# Band gap and formation energy across a set of crystals that contain oxygen

Calculated values of band gap and formation energy for 16 crystals that contain oxygen are collected in the table. The calculations used PBEsol in VASP.

<table>
<tr><th>crystal</th><th>band gap (eV)</th><th>formation energy (eV/atom)</th></tr>
<tr><td>Sc4Al3GaO12 (R3)</td><td>4.3</td><td>−3.174</td></tr>
<tr><td>KLaScHfO6 (F-43m)</td><td>0.0</td><td>−3.009</td></tr>
<tr><td>TiNbO4 (Pnc2)</td><td>0.0</td><td>−2.884</td></tr>
<tr><td>HfSi3O8 (Immm)</td><td>3.5</td><td>−2.869</td></tr>
<tr><td>LaAlO3 (P-6m2)</td><td>1.6</td><td>−2.790</td></tr>
<tr><td>Mg2ZrSiO6 (Pmm2)</td><td>2.3</td><td>−2.724</td></tr>
<tr><td>Nb2VSnO8 (Imm2)</td><td>0.0</td><td>−2.381</td></tr>
<tr><td>NbAsO5 (P4/nmm)</td><td>3.3</td><td>−1.994</td></tr>
<tr><td>FePO4 (Cmcm)</td><td>0.0</td><td>−1.847</td></tr>
<tr><td>WGe3O8 (Immm)</td><td>0.0</td><td>−1.764</td></tr>
<tr><td>ZnWO3 (R-3c)</td><td>0.0</td><td>−1.591</td></tr>
<tr><td>Ru3WO8 (Pmmm)</td><td>0.0</td><td>−1.360</td></tr>
<tr><td>AgPO3 (R3m)</td><td>1.1</td><td>−1.234</td></tr>
<tr><td>SnSe2O6 (P2_1/c)</td><td>3.2</td><td>−1.134</td></tr>
<tr><td>LiNO3 (R3m)</td><td>2.4</td><td>−0.994</td></tr>
<tr><td>Cu5Ag3O4 (C2)</td><td>0.3</td><td>−0.305</td></tr>
</table>

The formation energy is highest for Cu5Ag3O4 (−0.305 eV/atom) and lowest for Sc4Al3GaO12 (−3.174 eV/atom). In this table the formation energy and the band gap show no clear relation. A clear contrast appears between TiNbO4 and HfSi3O8: nearly equal in formation energy (−2.884 eV/atom, −2.869 eV/atom), they differ in band gap (0.0 eV, 3.5 eV).